Results for crystals of three elements: birefringence, minimum direct gap and electronic permittivity

Here we summarize PBE+D3(BJ) calculations in Quantum ESPRESSO of the birefringence, minimum direct gap and electronic permittivity for 9 crystals of three elements. The structures used here come from an earlier relaxation with PBEsol. Unlike the other columns, the mean atomic mass is taken from the formula rather than calculated.

| crystal | birefringence, extraordinary less ordinary index | minimum direct gap (eV) | mean atomic mass (u) | electronic relative permittivity |
|---|---|---|---|---|
| KIO3 (R3m) | -0.17 | 2.2 | 43 | 4.068 |
| Rb2SnCl6 (Fm-3m) | 0.00 | 2.5 | 56 | 2.932 |
| Cs2TeCl6 (Fm-3m) | 0.00 | 2.8 | 67 | 3.330 |
| LaIO (P4/nmm) | -0.16 | 3.3 | 94 | 4.850 |
| KBrO3 (R3m) | -0.14 | 3.6 | 33 | 3.005 |
| LaClO (P4/nmm) | -0.05 | 4.1 | 63 | 4.379 |
| Na3Cl2F (I4/mmm) | -0.02 | 5.0 | 26 | 2.339 |
| KClO3 (R3m) | -0.12 | 5.1 | 25 | 2.448 |
| Li3Cl2F (I4/mmm) | -0.04 | 6.4 | 18 | 2.682 |

The electronic permittivity spans from 2.339 for Na3Cl2F to 4.850 for LaIO. The electronic permittivity and the mean atomic mass tend to move in the same direction here, so crystals with a higher electronic permittivity generally have a higher mean atomic mass. One exception is Li3Cl2F, with an electronic permittivity of 2.682 and a mean atomic mass of 18 u, compared with Na3Cl2F, with an electronic permittivity of 2.339 and a mean atomic mass of 26 u. Its electronic permittivity is higher, but its mean atomic mass is lower. Crystals that contain chlorine, 6 in this table, average 3.018 in electronic permittivity, while the others average 3.974.